For 12 crystals of space group P-42m I ran PBEsol calculations in VASP. The table gives the resulting volume per atom and band gap. The mean atomic mass is not computed. I derived it from the formula.

```
crystal	mean atomic mass (u)	volume per atom (Å³)	band gap (eV)
Hg4Te2SeS	146.07	30.8	0.00
Mg3Cd3Sb4	89.72	29.4	0.00
In2CdSe4	93.99	28.3	0.87
LiNbAg2S4	55.48	26.2	1.48
AlGaIn6Se8	88.59	25.6	0.00
Mg3Cd3As4	70.98	24.3	0.00
ZrHf2TiSe8	93.99	22.5	0.22
AlGa2InP4	50.64	21.4	1.37
MgCd2Cu3P4	56.37	18.0	0.00
Hf2TiNbO8	52.15	10.5	0.00
Hf2TiMoO8	52.40	10.3	0.00
AlGa2BN4	29.16	9.6	2.90
```

Hg4Te2SeS has the largest volume per atom in the table, 30.8 Å³. AlGa2BN4 has the smallest, 9.6 Å³. The volume per atom and the mean atomic mass tend to rise together in this table. One exception: LiNbAg2S4 has a larger volume per atom than ZrHf2TiSe8, 26.2 Å³ against 22.5 Å³, but its mean atomic mass is lower, 55.48 u against 93.99 u. I also find AlGa2InP4 and Hf2TiMoO8 out of line. With 21.4 Å³ for AlGa2InP4 and 10.3 Å³ for Hf2TiMoO8, AlGa2InP4 has the larger volume per atom. Its mean atomic mass, 50.64 u, is still lower than that of Hf2TiMoO8, 52.40 u. 3 crystals contain hafnium. Their volume per atom averages 14.4 Å³, against 23.7 Å³ for the remaining ones.

Calculations of this kind do not show whether all of these crystals can be made. Some exist only on paper.